### Table of computed band gap and volume per atom for crystals that contain gallium

For 10 crystals that contain gallium, the table reports the band gap and volume per atom. All entries come from r2SCAN calculations that we run in the unnamed code.

| crystal | band gap (eV) | volume per atom (Å³) |
|---|---|---|
| Ga2In2SbAs3 (R3m) | 0.00 | 27.2 |
| Ga2S3 (I4_1md) | 3.10 | 24.4 |
| Ga3InSbP3 (R3m) | 0.56 | 23.6 |
| Ga5As2P3 (Imm2) | 1.64 | 21.2 |
| Ga4AsP3 (Cm) | 1.77 | 20.8 |
| AlGa4P5 (Imm2) | 1.86 | 20.3 |
| Y2Sc3GaN6 (R3) | 1.53 | 14.3 |
| LiGa2Rh (Heusler) | 0.00 | 13.5 |
| BeAlGaO4 (P2_1/m) | 4.24 | 10.8 |
| LuAl2GaO6 (P4/mmm) | 0.00 | 9.6 |

Across the table, the band gap gives no clear indication of the volume per atom.